Here we compare 19 films with (11-20) faces by their ionisation energy and band gap. Every value comes from an AM05 calculation in SIESTA 5.4.2. The atomic positions and cell shapes are relaxed beforehand with PBEsol.

```
crystal,crystal structure,film,ionisation energy (eV),band gap (eV)
CdAs2O6(11-20),P-31m,4.9 Å,7.4,2.3
Li2TaNbO6(11-20),R-3,7.7 Å,6.8,2.7
CdSnO3(11-20),R-3,8.2 Å,6.8,1.2
Al2O3(11-20),R3m,7.5 Å,6.7,3.2
ZnHgS2(11-20),P3m1,7.9 Å,5.9,1.9
ZnCdSe2(11-20),R3m,8.3 Å,5.8,1.9
Cd2Hg2Te3Se(11-20),P3m1,4.5 Å,5.4,2.2
AlAs(11-20),wurtzite,10.0 Å,5.3,1.6
In2AsN(11-20),P3m1,3.9 Å,5.0,1.6
LuYO3(11-20),P6_3/mmc,3.6 Å,4.9,3.4
YInTeSe(11-20),R3m,4.2 Å,4.8,1.8
Ge3TeSeS(11-20),P3m1,5.9 Å,4.7,0.6
GaInSbAs(11-20),P3m1,8.6 Å,4.7,1.1
Ge2SnSe3(11-20),P3m1,8.0 Å,4.7,0.8
ScZn2Te3H(11-20),P-6m2,9.7 Å,4.7,0.6
SnGeSiC(11-20),P3m1,3.7 Å,4.7,0.8
GaIn2Sb3(11-20),P3m1,6.8 Å,4.5,0.2
SiGeSn2(11-20),R3m,"8.5 Å, H-capped",4.3,0.8
SrZn2Sb2(11-20),P-3m1,4.5 Å,4.1,1.5
```

Crystals with a higher ionisation energy mostly have a larger band gap as well. The trend does not hold for CdSnO3(11-20) and LuYO3(11-20). The ionisation energy of CdSnO3(11-20) (6.8 eV) exceeds that of LuYO3(11-20) (4.9 eV), while the band gap of CdSnO3(11-20) (1.2 eV) is smaller than the 3.4 eV of LuYO3(11-20).

Compare Ge3TeSeS(11-20) with SrZn2Sb2(11-20) and the rule fails again. The ionisation energy is higher for Ge3TeSeS(11-20), 4.7 eV rather than 4.1 eV. The band gap, however, is smaller for Ge3TeSeS(11-20): 0.6 eV, where SrZn2Sb2(11-20) has 1.5 eV. No crystal here has an ionisation energy above that of CdAs2O6(11-20), 7.4 eV, and none falls below that of SrZn2Sb2(11-20), 4.1 eV. Split the table in two: 5 crystals contain oxygen and average an ionisation energy of 6.5 eV, and the remaining ones average 4.9 eV. Similar ionisation energies do not guarantee similar band gaps. CdSnO3(11-20) has 6.8 eV and 1.2 eV, while Al2O3(11-20) has 6.7 eV and 3.2 eV.